**Table of Young's modulus and elastic constant C44 for crystals of three elements**

Using r2SCAN+rVV10 as implemented in the unnamed code, the Young's modulus and elastic constant C44 were computed for 12 crystals of three elements. The table summarizes these values.

| crystal | structure | Young's modulus (GPa) | C44 (GPa) |
|---|---|---|---|
| ZnBe3O4 | I-42m | 290 | 156.79 |
| Yb3SnO | Pm-3m | 133 | 55.78 |
| Cr2CdS4 | spinel | 90 | 45.74 |
| GaInP2 | P3m1 | 107 | 34.44 |
| InCuSe2 | I-42d | 61 | 32.85 |
| InAgSe2 | I-42d | 34 | 16.34 |
| WMo3S8 | P-6m2 | 99 | 15.67 |
| MnGa2S4 | P-3m1 | 61 | 13.16 |
| NbSnS4 | P-3m1 | 66 | 11.94 |
| Ga2CoS4 | P-3m1 | 50 | 9.56 |
| CrCu2S4 | P-42m | 47 | 8.37 |
| CdPbI4 | P3m1 | 20 | 5.86 |

A higher Young's modulus usually goes together with a higher elastic constant C44 in this table. The comparison of NbSnS4 with InAgSe2 runs against this pattern. Although NbSnS4 has a higher Young's modulus (66 GPa versus 34 GPa), its elastic constant C44 of 11.94 GPa is lower than that of InAgSe2 (16.34 GPa). The elastic constant C44 ranges from 5.86 GPa for CdPbI4 to 156.79 GPa for ZnBe3O4.